**The bulk modulus, Young's modulus and transverse speed of sound of crystals that contain silicon**

The table covers 8 crystals that contain silicon. Its columns give the bulk modulus, Young's modulus and transverse speed of sound. Every value comes from a calculation with PET-OMAD-S in UPET 0.3.1.

```
crystal       structure  bulk modulus (GPa)  Young's modulus (GPa)  transverse speed of sound (km/s)
PtSi          NiAs type              184.50                  152.9                              2.18
TaSi2            P6_422              179.19                  308.5                              3.72
Hf3Si5C8            P-4              182.58                  174.6                              3.15
HfMoSi             Ima2              170.15                  225.8                              2.91
Ti3Nb3Si4          Amm2              158.98                  252.2                              4.18
SiC           NiAs type              260.28                  429.1                              6.62
ZrPd12Si3Ge2        P-6              165.00                   87.1                              1.74
Si5Ge4Sn            R3m               71.16                   94.5                              3.01
```

SiC has the highest transverse speed of sound in the table, at 6.62 km/s. ZrPd12Si3Ge2 has the lowest, at 1.74 km/s. Where the transverse speed of sound is higher, the Young's modulus is mostly higher too. Hf3Si5C8 and HfMoSi break the tendency. With 3.15 km/s, the transverse speed of sound of Hf3Si5C8 is higher than the 2.91 km/s of HfMoSi. Its Young's modulus, 174.6 GPa, is lower than the 225.8 GPa of HfMoSi.